## Computed values: density of states near the Fermi level and density of crystals that contain aluminium

CP2K was used with PBE+D3(BJ) to calculate the density of states near the Fermi level and density of 13 crystals that contain aluminium. The table gives the results. The column of mean atomic mass is not output of the calculations. It is taken from the formula.

```
crystal      structure  DOS within 0.2 eV of the Fermi level (states/eV per atom)  mean atomic mass (u)  density (g/cm³)
LaZn2Al2         P-3m1                                                      0.743                  64.7              4.9
GaAlAs2           R-3m                                                      0.494                  61.6              5.5
Al3GaAu2          Pmmm                                                      0.366                  90.8              8.1
LaAl2Ge2         P-3m1                                                      0.350                  67.6              5.1
Al3Ag2           P-3m1                                                      0.317                  59.3              5.6
AlGaSbN           Pmm2                                                      0.306                  58.1              5.2
AlSb2As3         I-4m2                                                      0.302                  82.5              4.9
AlSb2P3          I-4m2                                                      0.253                  60.6              4.0
Al5Cu4Ag          C2/m                                                      0.210                  49.7              5.7
AlGaBiAs           R3m                                                      0.090                  95.2              5.7
Al2PN            P-4m2                                                      0.082                  24.7              2.8
Al3Ga2BiAs4        R3m                                                      0.046                  72.9              4.9
AlGaIn2Sb4        P3m1                                                      0.024                 101.7              5.2
```

LaZn2Al2 has the highest density of states near the Fermi level in the table, at 0.743 states/eV per atom. AlGaIn2Sb4 has the lowest, at 0.024 states/eV per atom. Here the density of states near the Fermi level does not follow the density in any clear pattern.